For 9 crystals that contain gallium, the table gives the minimum optical phonon frequency, Debye temperature and Young's modulus as calculated with PET-OMAD-S in UPET 0.3.1.

| crystal | structure | min. optical phonon at Γ (cm⁻¹) | elastic Debye temperature (K) | Young's modulus (GPa) |
|---|---|---|---|---|
| Ga2InBi2As | Cm | 29.8 | 177.17 | 49.2 |
| Ca2GaPb | Amm2 | 72.3 | 228.33 | 57.5 |
| ScGaInN3 | P3m1 | 111.7 | 553.00 | 241.7 |
| GaIn2Te3 | P-3m1 | 61.6 | 182.36 | 49.5 |
| Y2GaN3 | Cm | 75.5 | 367.59 | 106.5 |
| NaGaSnS4 | I-4 | 70.9 | 173.58 | 19.7 |
| Ga2IrRu | Heusler | 156.1 | 369.70 | 243.9 |
| GaInS2 | P4/mmm | 62.1 | 255.16 | 59.7 |
| Hf3Ga2Cu4 | P-62m | 85.9 | 320.10 | 165.4 |

The Young's modulus ranges from 19.7 GPa for NaGaSnS4 to 243.9 GPa for Ga2IrRu. In most cases, a crystal with a higher Young's modulus also has a higher Debye temperature.

Compare Ga2IrRu with ScGaInN3. The Young's modulus of Ga2IrRu is higher (243.9 GPa against 241.7 GPa), while its Debye temperature is lower (369.70 K against 553.00 K). Although ScGaInN3 and Ga2IrRu match closely in Young's modulus, at 241.7 GPa and 243.9 GPa, their Debye temperature is clearly different, 553.00 K against 369.70 K. Calculations of this kind do not show whether all of these crystals can be made, and some of them exist only on paper.